For 11 antimony-doped crystals we calculated the maximum gap near the Fermi level and change in volume per atom with GFN1-xTB in tblite, and the results are in the table below.

```
crystal  crystal structure                                                                defect  max. gap near the Fermi level (eV)  change in volume (%)
SiGe2C3                 Cm                                            Sb-doped, cell of 36 atoms                                0.56                  1.03
Si3Ge                  R3m  Sb-doped, +1.5% biaxial strain in the (0001) plane, cell of 28 atoms                                0.21                  0.63
WMoSe4               P-6m2                                            Sb-doped, cell of 24 atoms                                0.42                 -2.79
SiGe              wurtzite                                            Sb-doped, cell of 36 atoms                                0.48                  0.41
C                  diamond                                            Sb-doped, cell of 32 atoms                                5.60                  9.88
Si7Ge3                  Cm                                            Sb-doped, cell of 30 atoms                                0.41                  0.31
Si3SnC4               P3m1  Sb-doped, −1.5% biaxial strain in the (0001) plane, cell of 32 atoms                                0.73                  1.50
Si4SnC5               P3m1                                            Sb-doped, cell of 70 atoms                                1.33                  0.71
Si3GeC4              P-43m                                            Sb-doped, cell of 32 atoms                                2.24                  0.74
BAs            zinc blende                                            Sb-doped, cell of 32 atoms                                1.20                  1.38
Si4GeC5               P3m1                                            Sb-doped, cell of 40 atoms                                1.32                  1.38
```

Sb-doped C comes out with the largest change in volume per atom, at 9.88 %, while Sb-doped WMoSe4 has the smallest change in volume per atom, at -2.79 %. There is a rough trend that the maximum gap near the Fermi level is larger where the change in volume per atom is larger. Sb-doped Si3SnC4 and Sb-doped Si3GeC4 do not follow this. The change in volume per atom of Sb-doped Si3SnC4 is larger (1.50 % versus 0.74 %), but its maximum gap near the Fermi level of 0.73 eV is smaller than the 2.24 eV of Sb-doped Si3GeC4.